## Table of band gap, elastic constant C11, effective electron mass and elastic constant C12 for crystals that contain hydrogen

The table lists the band gap, elastic constant C11, effective electron mass and elastic constant C12 of 8 crystals that contain hydrogen, calculated with PBEsol in SIESTA.

```
crystal,band gap (eV),C11 (GPa),electron mass (mₑ),C12 (GPa)
BaLiPdH3 (P6_3/mmc),1.2,83,0.373,38.08
LaH2Cl (P6/mmm),1.4,100,0.711,31.02
Sr2H2BrCl (P4mm),3.9,78,0.561,23.31
YHF2 (P4/mmm),3.8,213,1.721,11.81
CsSrH3 (cubic perovskite),2.6,49,0.419,7.83
Na4LiH5 (I4/mmm),3.5,58,0.545,7.78
CsBaH3 (cubic perovskite),2.0,43,0.454,5.60
ScH2F (P4/mmm),2.0,122,0.960,3.71
```

A higher elastic constant C11 generally goes with a larger effective electron mass. BaLiPdH3 and Na4LiH5 depart from this. BaLiPdH3 has the higher elastic constant C11 (83 GPa against 58 GPa), yet its effective electron mass is smaller (0.373 mₑ against 0.545 mₑ). No crystal in the table exceeds the elastic constant C11 of YHF2, which is 213 GPa. None falls below that of CsBaH3, which is 43 GPa.